Density, volume per atom and band gap of crystals that contain phosphorus

Below are the density, volume per atom and band gap of 12 crystals that contain phosphorus. The values come from SCAN calculations done in VASP, not from measurement. The column with the mean atomic mass needs no calculation, since the formula fixes it.

```
crystal,structure,mean atomic mass (u),density (g/cm³),volume per atom (Å³),band gap (eV)
AlGa3SbP3,R3m,56.4,4.211,22.2,0.00
Mg2PCl,P3m1,28.8,2.231,21.4,2.35
AlIn5P6,P-4m2,65.6,4.430,24.6,1.33
AlGaIn2As2P2,Pm,67.3,4.662,24.0,0.66
In4Sb3P,P-43m,106.9,5.506,32.2,0.00
AlInAsP,R3m,61.9,4.267,24.1,1.66
BaFe2AsP,I4mm,71.0,6.408,18.4,0.00
Mo6As5P,P-62m,81.8,8.713,15.6,0.00
Ag2PbPBr,Cmmm,106.8,7.109,24.9,0.00
GaInP2,P-4m2,61.6,4.495,22.8,1.27
InP,P4/mmm,72.9,5.623,21.5,0.00
AlIn2P3,I-4m2,58.3,4.090,23.7,1.75
```

The highest density belongs to Mo6As5P, at 8.713 g/cm³. The lowest belongs to Mg2PCl, at 2.231 g/cm³. In most cases, the crystal with the higher mean atomic mass also has the higher density. An example that does not fit is In4Sb3P, whose mean atomic mass (106.9 u) is higher than that of BaFe2AsP (71.0 u), although its density (5.506 g/cm³) is lower than that of BaFe2AsP (6.408 g/cm³). In4Sb3P is less dense than BaFe2AsP even though its atoms are heavier. The reason is that they take up more room, with a volume per atom of 32.2 Å³ against 18.4 Å³, and density is the mean atomic mass divided by the volume per atom.